Density and formation energy for a set of crystals that contain zirconium

We calculated the density and formation energy for 11 crystals that contain zirconium and collected the results in the table below. The method was PBE, and the program was SIESTA. We did not calculate the mean atomic mass. It came straight from the formula of each crystal.

```
crystal     structure  density (g/cm³)  formation energy (eV/atom)  mean atomic mass (u)
ZrTaMn           Imma            10.43                       -0.12                109.04
Zr3HfS8         I-42m             4.67                       -1.45                 59.05
BaCaZr2O6        Amm2             5.11                       -3.34                 45.59
Ca2ZrTiO6        I4/m             4.20                       -3.29                 31.52
ZrSi4Ge5         Imm2             3.92                        0.16                 56.67
ZrHfSi2          Pmmn             7.46                       -0.53                 81.47
ZrVRe            Imma            10.63                       -0.38                109.46
ZrTi2MoGe4       C2/m             6.53                       -0.30                 71.68
ZrNiRuSi2       I-4m2             6.90                       -0.78                 61.43
Zr6BiSb         P-6m2             7.96                       -0.27                109.76
ZrMoO5         Pmn2_1             4.29                       -2.51                 38.17
```

The density was highest for ZrVRe at 10.63 g/cm³ and lowest for ZrSi4Ge5 at 3.92 g/cm³. When we sorted the crystals by mean atomic mass, the density mostly rose along with it: where the mean atomic mass was higher, the density was usually higher too. The trend breaks for ZrSi4Ge5 and ZrMoO5. Although the mean atomic mass of ZrSi4Ge5 is higher (56.67 u, compared with 38.17 u for ZrMoO5), the density of ZrSi4Ge5 is lower (3.92 g/cm³, compared with 4.29 g/cm³). Density is the mean atomic mass divided by the volume per atom. For ZrSi4Ge5, the volume per atom was 24.0 Å³, and for ZrMoO5 it was 14.8 Å³. That was enough to make ZrSi4Ge5 the less dense of the two, even though its atoms were heavier.